Listed here are 6 potassium vacancies in crystals that contain chlorine with their defect formation energy, outward shift of the neighbours and maximum shift of a host atom, as calculated with PBEsol in the unnamed plane-wave code.

```
crystal   crystal structure                                                              defect  defect formation energy (eV)  mean outward shift of neighbours (Å)  max. shift of a host atom (Å)
KClO3                P2_1/m                                         K vacancy, cell of 39 atoms                          5.42                                   0.1                          0.305
K4Br3Cl               Im-3m                                         K vacancy, cell of 31 atoms                          4.11                                   0.1                          0.237
K2PtCl4              P4/mmm                                         K vacancy, cell of 27 atoms                          4.13                                   0.1                          0.150
K2BrCl               P4/mmm                 K vacancy (next to 2 Br and 4 Cl), cell of 31 atoms                          5.10                                   0.1                          0.188
KCl                    Immm  K vacancy, −1% biaxial strain in the (110) plane, cell of 31 atoms                          1.34                                   0.1                          0.125
K2BrClO6                R3m                           K vacancy (site 1 of 2), cell of 69 atoms                          5.16                                   0.3                          0.466
```

The highest defect formation energy in the table belongs to the K vacancy in KClO3 (5.42 eV), the lowest to the K vacancy in KCl (1.34 eV). A higher defect formation energy mostly goes with a larger maximum shift of a host atom in this table. Compare the K vacancy in KClO3 and the K vacancy in K2BrClO6. Although the defect formation energy of the K vacancy in KClO3 (5.42 eV) is higher than that of the K vacancy in K2BrClO6 (5.16 eV), the maximum shift of a host atom of the K vacancy in KClO3 (0.305 Å) is smaller than that of the K vacancy in K2BrClO6 (0.466 Å). The defect energies are for neutral defects, with atoms exchanged with the pure elements.